# Mean nearest-neighbour distances for a set of crystals of space group P4/mmm

Below are the mean nearest-neighbour distances for 17 crystals of space group P4/mmm, calculated with MS2 as implemented in GPAW. The mean atomic mass in the table is not a calculated result but follows directly from the formula. Keep in mind that this kind of calculation says nothing about whether every one of these crystals can be made. Some are known only on paper.

| crystal | mean atomic mass (u) | mean nearest-neighbour distance (Å) |
|---|---|---|
| ScHF2 | 21.0 | 1.982 |
| CaTiSO2 | 30.4 | 2.204 |
| NaLiH2 | 8.0 | 2.218 |
| TiPbSO2 | 63.8 | 2.233 |
| Fe2Co5Ni | 58.1 | 2.473 |
| FeNi | 57.3 | 2.496 |
| ZnNiCu2 | 62.8 | 2.499 |
| LiGa6Pd | 66.5 | 2.586 |
| TaCo2Ir | 122.8 | 2.616 |
| NbCo2Ir | 100.7 | 2.617 |
| AlCuPd2 | 75.8 | 2.625 |
| MgZnSe2 | 61.9 | 2.687 |
| HfIr | 185.4 | 2.818 |
| TaAu | 189.0 | 2.871 |
| Sn2Pb2TeSe2S | 121.2 | 2.974 |
| Sr2SeS | 71.6 | 3.076 |
| SnPbTeSe | 133.1 | 3.102 |

SnPbTeSe has the largest mean nearest-neighbour distance in the table at 3.102 Å, while ScHF2 has the smallest at 1.982 Å. Crystals with a higher mean atomic mass tend to have a larger mean nearest-neighbour distance as well, though the trend is not strict. This does not hold for TaCo2Ir and Sr2SeS: the mean atomic mass of TaCo2Ir is higher (122.8 u compared with 71.6 u), but its mean nearest-neighbour distance is smaller, 2.616 Å against 3.076 Å.